**Computed distance to the site's neighbours and substitution energy across gallium-doped crystals**

Here we compare distance to the site's neighbours and substitution energy for 7 gallium-doped crystals. The values come from calculations with PBEsol, run in GPAW 26.7.0.

| crystal | crystal structure | defect | mean distance to neighbours (Å) | substitution energy (eV) |
|---|---|---|---|---|
| SiC | P6_3mc | Ga-doped, cell of 32 atoms | 2.013 | 2.69 |
| Si9Ge | R3m | Ga-doped, cell of 40 atoms | 2.420 | 0.62 |
| Mo3Si | Pm-3n | Ga-doped, cell of 32 atoms | 2.741 | 0.60 |
| AlCuRu | half-Heusler | Ga-doped, cell of 24 atoms | 2.429 | 0.28 |
| Ge | R-3 | Ga-doped, cell of 32 atoms | 2.492 | 0.09 |
| GeTe | R3m | Ga-doped, cell of 32 atoms | 2.867 | −0.13 |
| NiSiAs | half-Heusler | Ga-doped, cell of 24 atoms | 2.502 | −0.37 |

Ga-doped GeTe has the largest distance to the site's neighbours in the table, at 2.867 Å. Ga-doped SiC has the smallest distance to the site's neighbours, at 2.013 Å. Crystals with a higher substitution energy mostly have a smaller distance to the site's neighbours. The trend is not strict. One exception is Ga-doped Mo3Si compared with Ga-doped Ge. The substitution energy of Ga-doped Mo3Si is higher (0.60 eV against 0.09 eV). Its distance to the site's neighbours, 2.741 Å, is still larger than the 2.492 Å of Ga-doped Ge.

The defects are neutral. Their energies are for atoms exchanged with the pure elements.